I run LDA calculations in VASP for 8 crystals of four elements, and the table shows the resulting elastic constant C11, elastic constant C44, bulk modulus and volume per atom.

```
crystal      structure  C11 (GPa)  C44 (GPa)  bulk modulus (GPa)  volume per atom (Å³)
Mg2CdHg2Se5      I-4m2      81.57         23                  54                  26.9
Y4AsPS3          P-6m2     126.49         31                  75                  23.5
Al2In3AsP4         R3m     130.27         31                  75                  23.3
Al5SbAs3P          R3m     131.11         34                  72                  23.2
BaCaHf2O6       P4/mmm     391.17         62                 187                  13.6
MgZn2CdO4       P4/mmm     290.33         72                 182                  10.3
Ba2TiRuO6       P4/mmm     348.01        119                 202                  12.3
YSc2GaN4        P4/mmm     372.74        132                 201                  11.5
```

- On the whole, the elastic constant C11 rises with the elastic constant C44: where the elastic constant C44 is higher, the elastic constant C11 tends to be higher too.
- Ba2TiRuO6 and BaCaHf2O6 go against this: Ba2TiRuO6 has the higher elastic constant C44 (119 GPa against 62 GPa), yet its elastic constant C11 is lower, 348.01 GPa against 391.17 GPa.
- The mean elastic constant C11 is 343.17 GPa among the crystals that contain oxygen (there are 3) and 168.44 GPa among the others.
- Mg2CdHg2Se5 has the lowest elastic constant C11, 81.57 GPa, and BaCaHf2O6 the highest, 391.17 GPa.